The table lists the elastic constant C33, elastic constant C13, elastic constant C44 and volume per atom of 14 crystals of space group P4/mmm, all calculated with SevenNet-0 in SevenNet 0.13.0.

| crystal | C33 (GPa) | C13 (GPa) | C44 (GPa) | volume per atom (Å³) |
|---|---|---|---|---|
| Sr2CrHgS4 | 86 | 18 | 5 | 27.51 |
| In2SbP | 117 | 34 | 19 | 24.96 |
| Sr2TiNbS6 | 113 | 32 | 15 | 21.90 |
| Ga2Pt8Te | 193 | 140 | 17 | 16.74 |
| BaHf2PbO6 | 309 | 92 | 74 | 14.60 |
| Ca2SnPbO6 | 251 | 60 | 48 | 14.33 |
| Al2CuPt | 136 | 127 | 27 | 14.06 |
| Sr2TiPbO6 | 257 | 70 | 64 | 13.96 |
| KLaSn2O6 | 256 | 87 | 68 | 13.85 |
| TaNbPb2O6 | 295 | 94 | 32 | 13.77 |
| Al2RhIr | 252 | 200 | 54 | 13.66 |
| MnCo6Pt | 202 | 139 | 70 | 11.61 |
| LaYNi2O6 | 317 | 84 | 58 | 11.08 |
| HfTaO4 | 459 | 147 | 57 | 10.71 |

Of all entries, Sr2CrHgS4 shows the largest volume per atom and HfTaO4 the smallest volume per atom. Crystals with a larger volume per atom mostly have a lower elastic constant C33.

Compare BaHf2PbO6 with MnCo6Pt: a larger volume per atom for BaHf2PbO6 (14.60 Å³ against 11.61 Å³) comes with a higher elastic constant C33 (309 GPa against 202 GPa). The 3 crystals that contain strontium have a mean volume per atom of 21.12 Å³, the others one of 14.49 Å³.